Table of defect formation energy and gap between filled and empty levels for point defects in crystals that contain scandium

Defect formation energy and gap between filled and empty levels, calculated with r2SCAN in the unnamed plane-wave code, for 12 point defects in crystals that contain scandium. Values are below.

| crystal | crystal structure | defect | defect formation energy (eV) | gap between filled and empty levels (eV) |
|---|---|---|---|---|
| ScInN2 | R-3m | N vacancy (next to 3 In and 3 Sc), cell of 31 atoms | 2.902 | 0.000 |
| ScNiSb | half-Heusler | Sc-on-Ni antisite, cell of 24 atoms | 4.601 | 0.000 |
| Sc3AlN4 | I4/mmm | N vacancy (next to 1 Al and 5 Sc), cell of 31 atoms | 4.197 | 0.000 |
| ScAl2N3 | P6_3mc | N vacancy (next to 4 Al), cell of 47 atoms | 6.018 | 0.000 |
| ScAlN2 | P4/mmm | N vacancy (next to 4 Al and 2 Sc), cell of 31 atoms | 3.744 | 0.000 |
| ScAl2InO6 | R3 | In vacancy, cell of 39 atoms | 8.597 | 0.331 |
| NaScNCl | R3m | Sc-on-Na antisite, cell of 52 atoms | 0.551 | 0.468 |
| YSc5In2N8 | R3m | Sc-on-In antisite (site 2 of 2), cell of 48 atoms | -4.479 | 0.990 |
| Sc5InN6 | P2/m | In-on-Sc antisite (site 2 of 3), cell of 24 atoms | 4.816 | 1.114 |
| Sc2InN3 | P-3m1 | In-on-Sc antisite (site 3 of 3), cell of 48 atoms | 4.596 | 1.157 |
| ScGaO3 | Cm | O vacancy (next to 1 Ga and 3 Sc), cell of 29 atoms | 6.131 | 2.361 |
| Sc3GaO6 | R-3 | Sc-on-Ga antisite, cell of 40 atoms | -4.451 | 4.764 |

The N vacancy in ScAl2N3 and the O vacancy in ScGaO3 have nearly the same defect formation energy (6.018 eV and 6.131 eV). Their gaps between filled and empty levels differ clearly: 0.000 eV and 2.361 eV. Gap between filled and empty levels shows no clear dependence on defect formation energy in these rows. The 3 crystals that contain oxygen average 2.485 eV in gap between filled and empty levels. The others average 0.414 eV.

The defect energies use the pure elements as the source and sink of atoms. All defects are neutral.